Each row of the table is one of 8 films with (10-10) faces. The columns give the mean nearest-neighbour distance, surface energy and minimum direct gap from HSE06 calculations. The unnamed code was used for all of them.

| crystal | crystal structure | film | mean nearest-neighbour distance (Å) | surface energy (J/m²) | minimum direct gap (eV) |
|---|---|---|---|---|---|
| ZrGe2O6(10-10) | P-31m | 12.7 Å | 1.8563 | 1.6 | 4.704 |
| AlAgO2(10-10) | P6_3/mmc | 10.0 Å | 1.9331 | 0.8 | 3.460 |
| AlCuO2(10-10) | P6_3/mmc | 4.9 Å | 1.8326 | 0.9 | 4.048 |
| SrNiO3(10-10) | P6_3mc | 18.5 Å | 1.9911 | 0.6 | 3.333 |
| In2S3(10-10) | R-3c | 5.7 Å | 2.4196 | 0.2 | 2.968 |
| K2Ge2Pb2O7(10-10) | P-3 | 10.0 Å | 1.9506 | 0.6 | 3.680 |
| CsIBr2(10-10) | R-3m | 11.1 Å | 2.9524 | 0.1 | 3.002 |
| Mg3N2(10-10) | P6_3/mmc | 9.0 Å | 2.0397 | 1.4 | 1.245 |

Crystals with a larger mean nearest-neighbour distance mostly have a lower surface energy. This is a tendency, not a strict rule. One exception is Mg3N2(10-10) against AlAgO2(10-10). Mg3N2(10-10) has the larger mean nearest-neighbour distance (2.0397 Å against 1.9331 Å). Yet its surface energy is higher: 1.4 J/m² against 0.8 J/m².

The highest surface energy in the table is that of ZrGe2O6(10-10). The lowest is that of CsIBr2(10-10). ZrGe2O6(10-10) and AlCuO2(10-10) have nearly the same mean nearest-neighbour distance: 1.8563 Å and 1.8326 Å. Their surface energy differs clearly: 1.6 J/m² against 0.9 J/m².